Crystals that contain gallium and their calculated elastic constant C12, density and elastic constant C13

For 7 crystals that contain gallium, the elastic constant C12, density and elastic constant C13 given here were obtained from rev-vdW-DF2 calculations carried out with CP2K.

```
crystal   structure  C12 (GPa)  density (g/cm³)  C13 (GPa)
LiGaS2        I-42d      29.57              2.9      39.77
AlGaSbAs        R3m      31.90              4.5      26.00
ScGaN2         R-3m     125.43              5.6      92.67
Ga2Te2Se       R-3m      40.98              6.1      27.94
YGaN2          R-3m     134.33              6.4      90.28
GaInN2        P-4m2      56.49              6.4     117.63
GaInN2         R-3m     224.92              7.7      83.97
```

The elastic constant C12 is highest for GaInN2 (R-3m), at 224.92 GPa, and lowest for LiGaS2, at 29.57 GPa. The density and the elastic constant C12 tend to rise together: where the density is higher, the elastic constant C12 is mostly higher too. Ga2Te2Se and ScGaN2 go against this: Ga2Te2Se has the higher density of the two (6.1 g/cm³ against 5.6 g/cm³), yet its elastic constant C12 is lower (40.98 GPa against 125.43 GPa).